The density and lattice parameter a of crystals with the rock-salt structure from calculation

Below are the density and lattice parameter a of 6 crystals with the rock-salt structure. They were calculated, not measured. The method was vdW-DF3-opt2, and the program was Quantum ESPRESSO 7.5. The mean atomic mass depends only on the formula. It is not an output of the calculations.

```
crystal  density (g/cm³)   a (Å)  mean atomic mass (u)
CdTe                7.19  6.0517                   120
LaN                 6.93  5.2728                    76
CdO                 8.03  4.7367                    64
ZrN                 7.30  4.5756                    53
GaN                 7.27  4.2443                    42
BP                  3.42  4.3313                    21
```

CdTe has the largest lattice parameter a of the table, 6.0517 Å. GaN has the smallest, 4.2443 Å. Crystals with a higher mean atomic mass mostly have a larger lattice parameter a as well. GaN does not fit this pattern when set beside BP. Its mean atomic mass is higher, 42 u against 21 u. Its lattice parameter a is smaller, 4.2443 Å against 4.3313 Å.